# Films with (100) faces: density of states near the Fermi level, surface energy and work function

I calculated the density of states near the Fermi level, surface energy and work function of 19 films with (100) faces with LDA in Quantum ESPRESSO, and the results are in the table below.

| crystal | crystal structure | film | DOS within 0.2 eV of the Fermi level (states/eV per atom) | surface energy (J/m²) | work function (eV) |
|---|---|---|---|---|---|
| Co4Ru3(100) | C2/m | 12.4 Å | 1.61 | 3.3 | 5.188 |
| NiRu(100) | C2/m | 8.3 Å | 1.36 | 2.9 | 5.377 |
| YAg2(100) | I4/mmm | 5.4 Å | 0.81 | 1.6 | 3.856 |
| Ti3MoN2(100) | Imm2 | 6.2 Å | 0.76 | 2.3 | 3.965 |
| CoAuPb4(100) | I422 | 10.3 Å | 0.75 | 0.5 | 4.113 |
| TiTaSi4(100) | Pmma | 3.6 Å | 0.73 | 1.9 | 4.629 |
| VO2(100) | rutile | 13.6 Å | 0.70 | 1.0 | 5.996 |
| NiSi(100) | Pnma | 5.0 Å | 0.70 | 2.5 | 5.081 |
| MnGaSn(100) | P4/nmm | 4.0 Å | 0.68 | 1.3 | 4.539 |
| Nb2AsP(100) | Imm2 | 10.0 Å | 0.59 | 2.8 | 4.815 |
| NiGe(100) | Pnma | 7.9 Å | 0.55 | 2.2 | 4.887 |
| LaNiBN(100) | P4/nmm | 3.7 Å | 0.54 | 1.8 | 3.013 |
| NbWO4(100) | Cmmm | 13.9 Å | 0.51 | 1.7 | 5.024 |
| LaPd2As2(100) | I4/mmm | 10.6 Å | 0.39 | 1.3 | 4.162 |
| Li3AlMo2O6(100) | C2/m | 9.0 Å | 0.34 | 2.7 | 4.357 |
| SrLaCuO4(100) | I4mm | 9.5 Å | 0.34 | 1.3 | 4.376 |
| PdS2(100) | Pbca | 8.3 Å | 0.28 | 0.9 | 5.613 |
| YB4(100) | P4/mbm | 10.5 Å | 0.23 | 2.9 | 4.019 |
| Ca2CuCl2O2(100) | I4/mmm | 9.5 Å | 0.20 | 1.0 | 4.693 |

The density of states near the Fermi level does not follow the work function in any obvious pattern here. The smallest work function belongs to LaNiBN(100), at 3.013 eV. The largest belongs to VO2(100), at 5.996 eV.